This table lists the minimum direct gaps of 6 crystals of space group Pbcn, calculated with HSE06 in VASP. The structures used here come from an earlier relaxation with PBEsol. No calculation is needed for the mean atomic mass, since the formula fixes it.

| crystal | mean atomic mass (u) | minimum direct gap (eV) |
|---|---|---|
| ZnTe2O5 | 50 | 3.317 |
| ZnSe2O5 | 38 | 4.295 |
| TaAlO4 | 45 | 4.956 |
| ZnS2O5 | 26 | 4.980 |
| ZrO2 | 41 | 6.060 |
| Al2O3 | 20 | 7.280 |

There is a general tendency here: the minimum direct gap is mostly smaller where the mean atomic mass is higher. TaAlO4 doesn't follow this tendency: its mean atomic mass is higher than that of ZnSe2O5 (45 u against 38 u), yet its minimum direct gap is larger (4.956 eV against 4.295 eV).

The minimum direct gap ranges from 3.317 eV for ZnTe2O5 up to 7.280 eV for Al2O3. For the 3 crystals that contain zinc, the mean minimum direct gap comes to 4.197 eV. The remaining crystals average 6.099 eV. The series ZnS2O5 4.980 eV, ZnSe2O5 4.295 eV, ZnTe2O5 3.317 eV swaps one element for the next one down its group, and each time the minimum direct gap goes down.